**Computed band gaps of crystals of three elements**

We calculated the band gaps of 10 crystals of three elements with WC. The calculations were run in Elk 10.4.9, and the results are collected in the table below. The crystal structures were relaxed beforehand with PBE, a different method from the one used for the values here. The mean atomic mass is not a result of the calculations. It follows directly from the chemical formula.

| crystal | band gap (eV) | mean atomic mass (u) |
|---|---|---|
| TaNbW2 (C2/m) | 0.0 | 160 |
| HgCdTe2 (P3m1) | 0.0 | 142 |
| La3InC (Pm-3m) | 0.0 | 109 |
| BiSbO4 (Cmmm) | 0.7 | 66 |
| RbTaO3 (Amm2) | 2.4 | 63 |
| Al2SbAs (R3m) | 0.3 | 63 |
| NbV2C3 (P-3m1) | 0.0 | 38 |
| SrTiO3 (cubic perovskite) | 1.8 | 37 |
| GaAlN2 (P-4m2) | 2.6 | 31 |
| SiGeO4 (Cmmm) | 2.6 | 27 |

The band gap and the mean atomic mass tend to run in opposite directions here. Where the band gap is larger, the mean atomic mass is mostly lower. Compare BiSbO4 with NbV2C3: the band gap of BiSbO4 is larger (0.7 eV against 0.0 eV), while its mean atomic mass is higher (66 u against 38 u). This runs against the tendency. For the 4 crystals that contain oxygen, the mean band gap comes to 1.9 eV. The remaining crystals give a mean of 0.5 eV.